**Density of states near the Fermi level and net spin moment per atom of films that contain nickel**

The 8 films that contain nickel in this table are compared by density of states near the Fermi level and net spin moment per atom. The calculations used AM05 and were run in SIESTA 5.4.2. The crystal structures were relaxed beforehand with PBEsol.

\begin{tabular}{lrrrr}
\hline
crystal & crystal structure & film & DOS within 0.2 eV of the Fermi level (states/eV per atom) & net moment per atom (μB) \\
\hline
MnInNi2(110) & Heusler & 4.2 Å & 0.704 & 1.1 \\
FeNi3(111) & – & 8 Å, Ni at the surface & 0.844 & 1.2 \\
Fe3CoNiPd(010) & Amm2 & 7.3 Å & 1.046 & 1.8 \\
FeNi(110) & P4/mmm & 7.0 Å & 1.059 & 1.7 \\
Fe3Ni2(100) & C2/m & 5.7 Å & 1.117 & 1.9 \\
NiCu(10-10) & R-3m & 5.0 Å & 1.184 & 0.2 \\
CoNi(10-10) & R-3m & 3.5 Å & 1.457 & 1.3 \\
NiPt(11-20) & WC type & 5.4 Å & 1.942 & 0.5 \\
\hline
\end{tabular}

In this set of crystals, net spin moment per atom and density of states near the Fermi level appear to be unrelated. Of the crystals listed, NiPt(11-20) has the highest density of states near the Fermi level, 1.942 states/eV per atom, and MnInNi2(110) has the lowest, 0.704 states/eV per atom.